### Formation energy and volume per atom in crystals of space group P4/mmm that contain bromine, calculated values

The table lists the formation energy and volume per atom of 8 crystals of space group P4/mmm that contain bromine, calculated with r2SCAN in the unnamed plane-wave code.

```
crystal,formation energy (eV/atom),volume per atom (Å³)
NaFeBr4,-0.937,34.9
InP2BrO4,-1.007,13.1
KFeBr4,-1.114,35.3
Cs2CuPBr6,-1.125,30.0
K2PdBr4,-1.452,34.1
InSb2BrO4,-1.454,15.8
Cs2PdBr4,-1.500,42.9
Li6BrClO2,-1.938,11.9
```

In this table, the volume per atom and the formation energy show no clear relation.